In this section we compare 12 crystals that contain tin. With vdW-DF-cx in SIESTA 5.4.2, we calculate their formation energy, band gap and effective hole mass, which the table lists.

| crystal | structure | formation energy (eV/atom) | band gap (eV) | hole mass (mₑ) |
|---|---|---|---|---|
| MgSnN2 | I-42d | −0.5864 | 1.00 | 0.3 |
| GeSnS2 | Cmc2_1 | −0.5936 | 0.63 | 0.3 |
| Zn4Si2GeSnN8 | P1 | −0.7156 | 1.94 | 0.6 |
| MgSnS2 | P4mm | −0.8275 | 0.40 | 0.3 |
| Li2ZnSnS4 | I-4 | −1.0759 | 2.06 | 0.6 |
| GeSnO2 | Cmc2_1 | −1.2932 | 1.33 | 1.1 |
| ZnSn3O4 | P4mm | −1.4013 | 0.84 | 1.0 |
| MgSn3O4 | P4mm | −1.6988 | 0.98 | 1.2 |
| SiSn3O8 | R-3 | −1.8099 | 0.77 | 2.1 |
| TaSn2BiO6 | R-3 | −1.9725 | 1.88 | 0.6 |
| Li2WSnO6 | R3 | −2.1536 | 2.46 | 2.8 |
| HfGeSn2O8 | Immm | −2.2233 | 0.97 | 1.7 |

The formation energy and the effective hole mass mostly move in opposite directions: a higher formation energy usually comes with a smaller effective hole mass. Compared with TaSn2BiO6, GeSnO2 goes against the trend. It has a higher formation energy, −1.2932 eV/atom instead of −1.9725 eV/atom, and still its effective hole mass of 1.1 mₑ is larger than the 0.6 mₑ of TaSn2BiO6. Averaged over the 7 crystals that contain oxygen, the effective hole mass is 1.5 mₑ. For the remaining crystals, the mean is 0.4 mₑ.